# Calculated transverse speed of sound, lattice parameter a and Poisson's ratio for crystals of space group Im-3m

This table gathers calculated transverse speed of sound, lattice parameter a and Poisson's ratio for 10 crystals of space group Im-3m. The calculations were done in the unnamed plane-wave code with PBEsol.

| crystal | transverse speed of sound (km/s) | a (Å) | Poisson's ratio |
|---|---|---|---|
| Th4AsP3 | 2.207 | 7.07 | 0.306 |
| Al4CoNi3 | 3.479 | 5.71 | 0.315 |
| YSc3Cu4 | 2.687 | 6.53 | 0.305 |
| Al4Ni3Ru | 3.464 | 5.79 | 0.313 |
| Th4As3P | 2.110 | 7.16 | 0.308 |
| Cs4BrCl3 | 1.560 | 8.23 | 0.254 |
| Hf3VCo4 | 2.397 | 6.13 | 0.327 |
| AlNi4Ge3 | 1.978 | 5.80 | 0.406 |
| Al3Ni4Ge | 3.110 | 5.73 | 0.333 |
| Al4Rh3Ru | 3.866 | 5.94 | 0.261 |

Cs4BrCl3 has the largest lattice parameter a here, 8.23 Å, while Al4CoNi3 has the smallest lattice parameter a, 5.71 Å. As a rule of thumb for this table, the transverse speed of sound is lower in crystals whose lattice parameter a is larger. YSc3Cu4 and AlNi4Ge3 go against this. Although YSc3Cu4 has the larger lattice parameter a of the two, 6.53 Å against 5.80 Å, its transverse speed of sound is higher, 2.687 km/s against 1.978 km/s. If we split the table, the 5 crystals that contain aluminium come to a mean lattice parameter a of 5.79 Å, compared with 7.02 Å for the others.